# Computed values of surface energy and electron affinity for films with (11-20) faces

Listed below are the calculated surface energy and electron affinity of 9 films with (11-20) faces. All values come from PBE calculations carried out in the unnamed code.

```
crystal             crystal structure    film  surface energy (J/m²)  electron affinity (eV)
AlN(11-20)                   P6_3/mmc   8.3 Å                   1.99                    2.77
LaAgO2(11-20)                P6_3/mmc   5.8 Å                   0.69                    1.84
Si5Pb3(11-20)                     R3m   4.3 Å                   0.51                    4.26
Pb4SeS3(11-20)                   R-3m  10.7 Å                   0.43                    4.21
AlGa2In2Sb5(11-20)                R3m   9.0 Å                   0.37                    3.90
In4SbAs3(11-20)                  P3m1   6.7 Å                   0.37                    4.15
Na6BiSb(11-20)                  P-6m2  13.6 Å                   0.35                    3.48
Mg4TeSe3(11-20)                   R3m   4.3 Å                   0.32                    3.24
In2SbP(11-20)                    P3m1   4.4 Å                   0.28                    3.58
```

Within this table, the surface energy and the electron affinity appear to be unrelated. Of all crystals listed, AlN(11-20) has the highest surface energy (1.99 J/m²), while In2SbP(11-20) has the lowest (0.28 J/m²).